Computed effective electron mass and band gap for crystals that contain magnesium

Calculations with LDA in SIESTA provided the effective electron mass and band gap of 10 crystals that contain magnesium, which are listed in the table below. Before these calculations, all structures were relaxed with r2SCAN. The column with the mean atomic mass is derived from the formula and not from any calculation.

| crystal | electron mass (mₑ) | mean atomic mass (u) | band gap (eV) |
|---|---|---|---|
| Mg2PbS3O12 (P6_3/m) | 1.64 | 30.22 | 4.1 |
| CaMg2S3O12 (P6_3/m) | 0.72 | 20.94 | 5.7 |
| MgSiGeSnN4 (Cm) | 0.53 | 37.47 | 0.9 |
| MgCdSi2As2P2 (C2) | 0.45 | 50.58 | 1.4 |
| Mg2AsN3 (Cmc2_1) | 0.28 | 27.59 | 2.7 |
| Mg3Zn5S8 (Pm) | 0.18 | 41.02 | 2.4 |
| Mg2Zn2SeS3 (P3m1) | 0.18 | 44.32 | 1.9 |
| MgAg2GeSe4 (I-4) | 0.07 | 78.57 | 0.4 |
| MgZnCd3Te5 (R3m) | 0.07 | 106.49 | 0.8 |
| Mg2Ag4GeSnSe8 (C2) | 0.06 | 81.45 | 0.3 |

The effective electron mass ranges from 0.06 mₑ for Mg2Ag4GeSnSe8 to 1.64 mₑ for Mg2PbS3O12. In general, a higher mean atomic mass goes with a smaller effective electron mass, although the trend is not strict. The trend does not hold for MgSiGeSnN4 and Mg2AsN3. Although the mean atomic mass of MgSiGeSnN4 is higher, at 37.47 u compared with 27.59 u, its effective electron mass is larger: 0.53 mₑ against 0.28 mₑ. Averaged over the 3 crystals that contain selenium, the effective electron mass is 0.10 mₑ. For the remaining crystals the mean is 0.55 mₑ.